This table holds the calculated maximum zone-centre phonon frequency without LO shift and density of 9 crystals of space group Pm that contain oxygen. The calculations were done in SevenNet 0.13.0 at the SevenNet-0 level. The column with the mean atomic mass needs no calculation, since the formula alone determines it.

```
crystal     max. phonon at Γ, no LO shift (cm⁻¹)  density (g/cm³)  mean atomic mass (u)
Sc3InO6                                    655.8             4.45                 34.57
CaZn2CdO4                                  513.5             4.99                 43.41
Lu2SiGeO7                                  964.3             6.57                 51.15
GdY3Ga4O12                                 628.2             6.48                 44.74
Mg3Zn2CdO6                                 569.2             4.36                 34.34
Mg3Cd5O8                                   515.3             5.25                 47.68
GdLu4Y3O12                                 639.5             7.97                 65.79
Mg3Zn4CdO8                                 551.1             4.65                 35.93
ZnBe3SeO3                                  810.0             3.95                 27.42
```

Lu2SiGeO7 has the highest maximum zone-centre phonon frequency without LO shift of all entries (964.3 cm⁻¹), while CaZn2CdO4 has the lowest (513.5 cm⁻¹). The maximum zone-centre phonon frequency without LO shift does not follow the density in any clear way in this set.

Averaged over the 4 crystals that contain cadmium, the maximum zone-centre phonon frequency without LO shift is 537.3 cm⁻¹. For the remaining crystals the mean is 739.6 cm⁻¹. Lu2SiGeO7 and GdY3Ga4O12 have nearly the same density (6.57 g/cm³ and 6.48 g/cm³), but clearly different values of the maximum zone-centre phonon frequency without LO shift: 964.3 cm⁻¹ and 628.2 cm⁻¹.